Listed below are the band gaps of 15 crystals of space group Pmm2 that contain hafnium. The values were calculated with GPAW at the LDA level. All calculations were carried out on structures previously relaxed with PBEsol. Unlike the other quantities, the mean atomic mass is fixed by the chemical formula and requires no calculation.

| crystal | mean atomic mass (u) | band gap (eV) |
|---|---|---|
| Y2HfNb | 112.3 | 0.00 |
| Hf5W3Si6Ge2 | 109.9 | 0.00 |
| LiZr2Hf | 92.0 | 0.00 |
| HfSnPb2O6 | 80.8 | 2.31 |
| BaHf2PbO6 | 79.8 | 3.47 |
| NaLuHf2O6 | 65.1 | 3.04 |
| KLaHf2O6 | 63.1 | 3.44 |
| ZrHf3O8 | 62.9 | 4.31 |
| HfSi3Ge3C | 61.6 | 0.00 |
| Ba2HfTiO6 | 59.7 | 2.36 |
| HfW2GeO10 | 55.6 | 0.00 |
| Sr2ZrHfO6 | 54.1 | 3.44 |
| NaScHf2O6 | 52.1 | 2.90 |
| ZrHfGe2O6 | 51.1 | 1.43 |
| Sr2HfTiO6 | 49.8 | 2.36 |

Within this table, the band gap shows no systematic dependence on the mean atomic mass. For the 11 crystals that contain oxygen, the band gap averages 2.64 eV, against 0.00 eV for all other entries.